**Computed band gap and elastic constant C33 for crystals that contain sulfur**

I've put the band gap and elastic constant C33 of 6 crystals that contain sulfur into the table below. The figures come from r2SCAN calculations run in VASP 6.6.1.

| crystal | structure | band gap (eV) | C33 (GPa) |
|---|---|---|---|
| Cd2HgTeS2 | P3m1 | 0.00 | 81.59 |
| AgGaS2 | I-42d | 1.54 | 80.20 |
| Mg2ScCuS4 | I-42m | 2.20 | 83.87 |
| HfBeAg2S4 | I-42m | 2.19 | 82.91 |
| PbS | P4_2/mmc | 0.00 | 108.62 |
| AlGaAg2S4 | I-42m | 1.55 | 103.03 |

There is no obvious link between the band gap and the elastic constant C33 here. The mean band gap is 1.76 eV for the 3 crystals that contain silver and 0.73 eV for all the others. With a band gap of 1.54 eV, AgGaS2 is very close to AlGaAg2S4 at 1.55 eV. Their elastic constant C33 is another matter, at 80.20 GPa and 103.03 GPa respectively.